**Volume per atom and density calculated for crystals that contain molybdenum**

r2SCAN calculations with VASP 6.6.1 were performed for 9 crystals that contain molybdenum, and the resulting volume per atom and density are given in the table.

| crystal | structure | volume per atom (Å³) | density (g/cm³) |
|---|---|---|---|
| K3MoF6 | Fm-3m | 18.2 | 2.982 |
| MoSi2 | P6_422 | 13.3 | 6.322 |
| MoSiN2 | P4/mmm | 9.9 | 6.375 |
| V2WMoSi8 | Cmm2 | 13.0 | 6.444 |
| Zr2HfMoSi4 | Pm | 16.5 | 7.167 |
| Zr2CrMo5N8 | P2/m | 10.3 | 8.315 |
| TaMoSi2Ge2 | Amm2 | 14.8 | 8.963 |
| Ta2Mo4CN5 | P3m1 | 10.4 | 11.042 |
| W2Mo2BP | P2_1 | 14.0 | 11.846 |

Within this table, the volume per atom shows no systematic dependence on the density. In this work, the density is taken as the ratio of the mean atomic mass to the volume per atom, multiplied by 1.6605 to convert from u/Å³ to g/cm³. Among the crystals listed, K3MoF6 exhibits the largest volume per atom, at 18.2 Å³, while MoSiN2 exhibits the smallest, at 9.9 Å³. The mean volume per atom is 10.2 Å³ for the 3 members that contain nitrogen and 15.0 Å³ for the remainder of the set. A close match in density between MoSi2 (6.322 g/cm³) and MoSiN2 (6.375 g/cm³) is not reflected in the volume per atom, which amounts to 13.3 Å³ and 9.9 Å³, respectively.